The following table holds densities of states at the Fermi level of 17 crystals of three elements, as computed with PBE in SIESTA. We take structures that were relaxed beforehand with PBEsol, not with the method of these calculations. We take the mean atomic mass from the formula, not from the calculations.

\begin{tabular}{lrrr}
\hline
crystal & structure & mean atomic mass (u) & DOS at the Fermi level (states/eV per atom) \\
\hline
Ga2SbP & R3m & 73.05 & 0.02 \\
In2SbP & R3m & 95.59 & 0.03 \\
Ta2NbN3 & P-62m & 82.80 & 0.12 \\
Nb3VN4 & Imm2 & 48.21 & 0.13 \\
AlBP2 & Cm & 24.93 & 0.17 \\
Nb2CS & Imm2 & 57.47 & 0.22 \\
NiPdSi2 & P2\_1 & 55.32 & 0.25 \\
HfWSi4 & F222 & 79.11 & 0.27 \\
HfMoP & P-62m & 101.80 & 0.39 \\
FeNi3B4 & Pm & 34.40 & 0.40 \\
NbSiC2 & P6\_3mc & 36.25 & 0.42 \\
TiNb3N4 & Imm2 & 47.83 & 0.45 \\
VSiC2 & P6\_3mc & 25.76 & 0.53 \\
MnAl3O6 & R3 & 23.19 & 0.53 \\
RuMoP & P-62m & 76.00 & 0.78 \\
NiMoP & P-62m & 61.87 & 0.90 \\
VAlRe2 & F-43m & 112.59 & 0.93 \\
\hline
\end{tabular}

The density of states at the Fermi level spans from 0.02 states/eV per atom for Ga2SbP to 0.93 states/eV per atom for VAlRe2. In this table the density of states at the Fermi level and the mean atomic mass show no clear relation.